**Density of states near the Fermi level and work function of films that contain germanium**

LDA calculations performed in GPAW 26.7.0 provide the density of states near the Fermi level and work function of the 11 films that contain germanium collected here.

```
crystal          crystal structure                     film  DOS within 0.2 eV of the Fermi level (states/eV per atom)  work function (eV)
Si4Ge3C(010)                    Cm                    7.3 Å                                                       0.21               4.935
Si2GeC(11-20)                  R3m                    6.6 Å                                                       0.33               4.719
Ni4Si2GeSn(100)                  –   9 Å, Sn at the surface                                                       0.34               4.546
Hf3Nb2Ge10(001)                  –   9 Å, Nb at the surface                                                       0.36               4.584
Pt4Si2GeSn(100)                  –   7 Å, Sn at the surface                                                       0.37               4.944
CaGe(001)                     Cmcm                    7.9 Å                                                       0.47               3.740
Lu2Hf3Ge10(001)                  –   9 Å, Lu at the surface                                                       0.47               4.083
Ir3Si4Ge2(111)                   –  10 Å, Ge at the surface                                                       0.54               4.843
Ge3C(11-20)                   P3m1                    5.3 Å                                                       0.58               5.040
TiGe2(100)                    Fddd                    7.4 Å                                                       0.84               4.283
Co2NiGe2(11-20)               P3m1                    3.8 Å                                                       1.20               4.949
```

With 5.040 eV, Ge3C(11-20) has the largest work function of all entries, whereas the work function of CaGe(001), 3.740 eV, is the smallest. A comparison of the density of states near the Fermi level and work function columns reveals no consistent trend. For the crystals that contain carbon, 3 in number, the work function averages 4.898 eV. The others average 4.497 eV.